**Films that contain nitrogen: mean nearest-neighbour distance, minimum direct gap and electron affinity**

This table gathers the mean nearest-neighbour distance, minimum direct gap and electron affinity of 14 films that contain nitrogen, all computed at the PBE level with GPAW.

```
crystal         crystal structure    film  mean nearest-neighbour distance (Å)  minimum direct gap (eV)  electron affinity (eV)
Sc2AlN3(10-10)              P-3m1   5.4 Å                               1.9464                     1.85                    3.09
YScAlN3(100)                 C2/m  14.4 Å                               2.0686                     0.89                    2.39
ScAlN2(100)                  C2/m   6.6 Å                               2.0938                     1.27                    2.73
NaGeN(11-20)               P6_3mc   4.7 Å                               2.0267                     1.26                    2.09
Sc2AlInN4(010)               C2/m   4.8 Å                               2.0332                     0.30                    3.53
InAlN2(11-20)                P3m1  10.0 Å                               1.9363                     0.97                    4.31
Si2GeN4(100)               P2_1/m  13.5 Å                               1.7484                     1.62                    5.85
ScBN2(110)                   C2/m   7.8 Å                               1.5927                     1.87                    2.45
InN(11-20)               wurtzite   7.1 Å                               2.1176                     0.63                    4.84
NbNO(110)                  I4_1md   9.7 Å                               1.8884                     1.67                    4.62
YN(001)                 rock salt   7.4 Å                               2.3691                     0.37                    2.80
AlIn5N6(10-10)               P31m   5.3 Å                               2.0295                     0.29                    4.70
AlN(110)              zinc blende   7.8 Å                               1.8565                     2.66                    3.20
Sr2NF(11-20)                 R-3m   3.8 Å                               2.3575                     0.44                    1.73
```

A larger mean nearest-neighbour distance usually goes along with a smaller minimum direct gap, although the pattern is not strict. The trend fails for InN(11-20) against AlIn5N6(10-10): InN(11-20) leads in mean nearest-neighbour distance (2.1176 Å against 2.0295 Å), but its minimum direct gap is larger (0.63 eV against 0.29 eV). Also at odds with the trend are Sc2AlN3(10-10) and Si2GeN4(100). The mean nearest-neighbour distance of Sc2AlN3(10-10), 1.9464 Å, is larger than that of Si2GeN4(100), 1.7484 Å, whereas the minimum direct gap of Sc2AlN3(10-10), 1.85 eV, is larger than the 1.62 eV found for Si2GeN4(100).